This table covers 8 crystals of space group I-42m that contain oxygen. For each, it gives the minimum direct gap and mean nearest-neighbour distance. We calculated them with r2SCAN in VASP 6.6.1.

| crystal | minimum direct gap (eV) | mean nearest-neighbour distance (Å) |
|---|---|---|
| Li3VO4 | 4.482 | 1.81 |
| LiLaTi2O6 | 2.542 | 2.05 |
| ZrTi2GeO8 | 3.139 | 1.87 |
| NaLaTi2O6 | 2.508 | 2.06 |
| KLaTi2O6 | 2.351 | 2.09 |
| CaZr2PbO6 | 3.824 | 2.19 |
| SrCaTi2O6 | 2.599 | 2.07 |
| MgZn3O4 | 1.838 | 1.97 |

The minimum direct gap and the mean nearest-neighbour distance show no clear relation in this table. In the series LiLaTi2O6 2.542 eV, NaLaTi2O6 2.508 eV, KLaTi2O6 2.351 eV, one element moves down its group. The minimum direct gap decreases with each step. The 5 crystals that contain titanium have a mean minimum direct gap of 2.628 eV. The others have a mean of 3.381 eV.